Table of shear modulus and electron–phonon coupling constant for crystals that contain strontium

The shear modulus and electron–phonon coupling constant of 17 crystals that contain strontium are given in the table. All of them were obtained from calculations with PBEsol in the unnamed plane-wave code.

```
crystal       structure  shear modulus (GPa)  electron–phonon coupling λ
SrCuPdGe2         I-4m2                35.84                        0.67
SrCdSi            P-6m2                30.10                        0.45
SrPdGe3            I4mm                34.00                        0.45
SrAl2       cubic Laves                39.90                        0.41
SrNiGe3            I4mm                45.29                        0.36
SrMg2AlIn          I4mm                11.42                        0.36
SrCd          CsCl type                17.77                        0.34
SrCuAgGe2         I-4m2                39.06                        0.33
SrMg2InGe          I4mm                31.42                        0.24
KSrTi2O6         P4/mmm               104.00                        0.23
Sr2NiCuAs2        P-6m2                41.32                        0.21
Sr2NiCuP2         P-6m2                48.01                        0.21
SrAgO2           P4/mmm                52.80                        0.21
SrPt6B2          P6/mmm                46.26                        0.19
BaSrTiNbO6        F-43m               105.07                        0.18
KSrNb2O6         P4/mmm               107.22                        0.18
SrSi2              R-3m                43.01                        0.14
```

On the whole, the electron–phonon coupling constant goes down as the shear modulus goes up: where the shear modulus is higher, the electron–phonon coupling constant is mostly smaller. The tendency does not hold for KSrTi2O6 and SrSi2. Although KSrTi2O6 has a higher shear modulus (104.00 GPa against 43.01 GPa), its electron–phonon coupling constant (0.23) is larger than that of SrSi2 (0.14).

If you separate out the 5 crystals that contain germanium, their mean electron–phonon coupling constant is 0.41, compared with 0.26 for the rest. The electron–phonon coupling constant ranges from 0.14 for SrSi2 up to 0.67 for SrCuPdGe2.